Product of resistivity and mean free path, density of states near the Fermi level, Drude plasma energy and Fermi velocity across a set of crystals of two elements

Using FLEUR at the revPBE level, we computed the product of resistivity and mean free path, density of states near the Fermi level, Drude plasma energy and Fermi velocity of 9 crystals of two elements. The table collects these results. The crystal structures had been relaxed with PBEsol before these calculations.

```
crystal  structure  resistivity × mean free path (×10⁻¹⁶ Ω m²)  DOS within 0.2 eV of the Fermi level (states/eV per atom)  Drude plasma energy (eV)  mean Fermi velocity (×10⁵ m/s)
SnAs     rock salt                                        9.32                                                      0.320                     8.845                          14.711
TiMo     CsCl type                                        3.65                                                      1.691                     8.637                           4.219
AlAg        P4/mmm                                        8.21                                                      0.368                     8.274                           9.142
MgPd     CsCl type                                        8.12                                                      0.446                     7.603                           7.928
AlNi     CsCl type                                        7.28                                                      0.416                     7.183                           6.952
CuPd     CsCl type                                        8.78                                                      0.649                     5.958                           3.873
LaAg     CsCl type                                       10.22                                                      1.067                     5.187                           4.648
ScAg     CsCl type                                       10.27                                                      0.817                     5.013                           4.508
AlRh     CsCl type                                       16.94                                                      0.258                     4.931                           5.293
```

The Drude plasma energy is highest for SnAs, at 8.845 eV, and lowest for AlRh, at 4.931 eV. Crystals with a larger product of resistivity and mean free path mostly have a lower Drude plasma energy, although this is a tendency rather than a strict rule. A counterexample is found in SnAs and AlNi: 9.32 ×10⁻¹⁶ Ω m² against 7.28 ×10⁻¹⁶ Ω m² in product of resistivity and mean free path, so SnAs has the larger product of resistivity and mean free path, but 8.845 eV against 7.183 eV in Drude plasma energy, so its Drude plasma energy is higher.